Using PET-MAD-S 1.6 in UPET, we computed the mean nearest-neighbour distance, Debye temperature, shear modulus and bulk modulus of 8 crystals of space group Pmmm. The table summarizes these results.

```
crystal      mean nearest-neighbour distance (Å)  elastic Debye temperature (K)  shear modulus (GPa)  bulk modulus (GPa)
CsGeI2Br                                   3.119                         141.81                   10                18.6
Pb4Se3S                                    3.047                         186.67                   23                49.4
LiY2Zn8In                                  2.657                         298.04                   35                69.4
HfZnCdPd                                   2.819                         237.13                   37               115.9
Sc2Cu3Ru3C2                                2.141                         429.62                   71               173.4
TaNbW2                                     2.791                         278.11                   72               183.4
TiTaW6                                     2.752                         314.17                   98               206.5
Zr2CN                                      2.298                         662.21                  150               213.3
```

At 662.21 K, Zr2CN shows the highest Debye temperature of the set. CsGeI2Br shows the lowest, with 141.81 K. Crystals with a higher Debye temperature tend to have a smaller mean nearest-neighbour distance. The trend is not strict. An exception appears for TiTaW6 and LiY2Zn8In. Their Debye temperatures are 314.17 K and 298.04 K, so the Debye temperature of TiTaW6 is higher. Their mean nearest-neighbour distances are 2.752 Å and 2.657 Å, so the mean nearest-neighbour distance of TiTaW6 is larger.